Table of effective hole masses for crystals that contain lanthanum

This table contains calculated values of the effective hole masses for 9 crystals that contain lanthanum. The calculations were made with r2SCAN in VASP. Mean atomic masses are taken from the chemical formula and are not results of the calculations.

| crystal | structure | hole mass (mₑ) | mean atomic mass (u) |
|---|---|---|---|
| LaLuSe3 | Pnma | 0.423 | 110.16 |
| LaYCu2Te2O2 | P4mm | 0.464 | 80.26 |
| CsKLaAgCl6 | F-43m | 0.936 | 63.15 |
| La3Ge2N3O4 | I-4m2 | 1.071 | 55.67 |
| LaYH6O6 | P-6 | 1.076 | 23.56 |
| La2ScFeO6 | R-3 | 1.108 | 47.46 |
| KLaMgH6 | P3m1 | 1.111 | 23.15 |
| LiLaTa2O7 | I-4m2 | 1.497 | 56.34 |
| LaScTaNbO8 | I-4 | 1.762 | 48.81 |

Among the crystals listed, the effective hole mass is largest for LaScTaNbO8 at 1.762 mₑ and smallest for LaLuSe3 at 0.423 mₑ. A tendency is seen for the effective hole mass to be smaller in crystals whose mean atomic mass is higher. LiLaTa2O7 does not follow this tendency. Compared with LaYH6O6, it has the higher mean atomic mass (56.34 u against 23.56 u), but the larger effective hole mass (1.497 mₑ against 1.076 mₑ).